**Calculated lattice parameter c, static permittivity and volume per atom across crystals of space group I4_1/a that contain oxygen**

This table gives the lattice parameter c, static permittivity and volume per atom of 11 crystals of space group I4_1/a that contain oxygen. Every value was computed with PBE using VASP.

| crystal | c (Å) | static relative permittivity | volume per atom (Å³) |
|---|---|---|---|
| RbIO4 | 13.4526 | 5.92 | 20.58 |
| BaMoO4 | 12.9999 | 9.99 | 17.46 |
| KIO4 | 12.9714 | 6.41 | 18.59 |
| NaIO4 | 12.2085 | 9.29 | 15.01 |
| CaSeO4 | 11.8880 | 11.37 | 12.98 |
| CaMoO4 | 11.5744 | 12.10 | 13.49 |
| CaWO4 | 11.5241 | 11.37 | 13.56 |
| YVO4 | 11.3014 | 17.52 | 12.09 |
| ScTaO4 | 10.5973 | 54.06 | 11.21 |
| ZrHfO4 | 10.5088 | 114.48 | 11.39 |
| HfTiO4 | 10.4854 | 29.16 | 10.80 |

Crystals with a larger volume per atom mostly have a lower static permittivity, though there are exceptions. ZrHfO4 and HfTiO4 run against this tendency: ZrHfO4 has the larger volume per atom of the two (11.39 Å³ against 10.80 Å³), yet its static permittivity is higher (114.48 against 29.16). Among all entries, ZrHfO4 shows the highest static permittivity (114.48) and RbIO4 the lowest (5.92). Close in volume per atom, at 11.21 Å³ and 11.39 Å³, the crystals ScTaO4 and ZrHfO4 still differ markedly in static permittivity, with 54.06 and 114.48.

Usually, PBE overestimates volumes slightly, so densities come out slightly low.